The 9 crystals of three elements in this table are compared by minimum direct gaps. The calculations used PBEsol and were run in FLEUR MaX-R8.1. Before these calculations, the structures had been relaxed with a different method, PBE. The mean atomic mass follows from the formula of each crystal and therefore does not depend on the calculations.

```
crystal,minimum direct gap (eV),mean atomic mass (u)
AlIn2N3 (I-4m2),0.4,49.8
Cd3SeS2 (P3m1),0.5,80.1
YInN2 (P4/nmm),0.7,57.9
MgCdTe2 (Cm),1.3,98.0
ZnSnO3 (R-3),1.3,46.4
LiPbI3 (cubic perovskite),1.3,119.0
Na3BiSe3 (P2_13),1.9,73.6
Mg3ZnO4 (P3m1),2.0,25.3
HfSnO4 (P-42_1m),2.3,60.2
```

Knowing the mean atomic mass of a crystal in this table does not allow a useful estimate of its minimum direct gap. The minimum direct gap ranges from 0.4 eV for AlIn2N3 to 2.3 eV for HfSnO4.